The table lists density and mean nearest-neighbour distance for 13 crystals that contain gold, calculated with HSE12s in the unnamed plane-wave code. Unlike the other columns, mean atomic mass needs no calculation beyond the formula.

| crystal | structure | mean atomic mass (u) | density (g/cm³) | mean nearest-neighbour distance (Å) |
|---|---|---|---|---|
| Au8Sn | I4/mmm | 188.27 | 17.215 | 2.922 |
| Au7Sn | Fm-3m | 187.19 | 17.055 | 2.954 |
| Ag2Au6Sn | Imm2 | 168.47 | 15.395 | 2.918 |
| Ag4Au4Sn | Imm2 | 148.67 | 13.528 | 2.914 |
| CdAu2SnTe4 | I-42m | 141.93 | 7.099 | 2.763 |
| CdAu2GeTe4 | I-42m | 136.17 | 7.165 | 2.683 |
| CaAu2Sn2 | C2/m | 134.29 | 9.073 | 2.840 |
| CdAu2SiTe4 | I-42m | 130.60 | 7.032 | 2.631 |
| NiAuSn | I4/mmm | 124.79 | 12.065 | 2.676 |
| Ag7AuSn | Imm2 | 118.97 | 10.753 | 2.921 |
| CaCuAuSn2 | P2/m | 107.60 | 7.705 | 2.765 |
| Cu4AuSn | C2 | 94.98 | 10.720 | 2.653 |
| AlGaAu2O4 | R-3m | 69.33 | 10.074 | 1.984 |

Crystals with a larger mean nearest-neighbour distance mostly have a higher mean atomic mass as well. The trend fails for Ag7AuSn against CdAu2SnTe4. Mean nearest-neighbour distance: 2.921 Å and 2.763 Å. Mean atomic mass: 118.97 u and 141.93 u. So Ag7AuSn has the larger mean nearest-neighbour distance, yet its mean atomic mass is lower. CaCuAuSn2 is also an exception. Its mean nearest-neighbour distance is larger than that of CdAu2SiTe4 (2.765 Å against 2.631 Å), yet its mean atomic mass is lower (107.60 u against 130.60 u). Replacing one element by the next in its group raises the mean nearest-neighbour distance at each step: CdAu2SiTe4 2.631 Å, CdAu2GeTe4 2.683 Å, CdAu2SnTe4 2.763 Å. Au7Sn and Ag7AuSn match in mean nearest-neighbour distance (2.954 Å against 2.921 Å) but not in mean atomic mass (187.19 u against 118.97 u).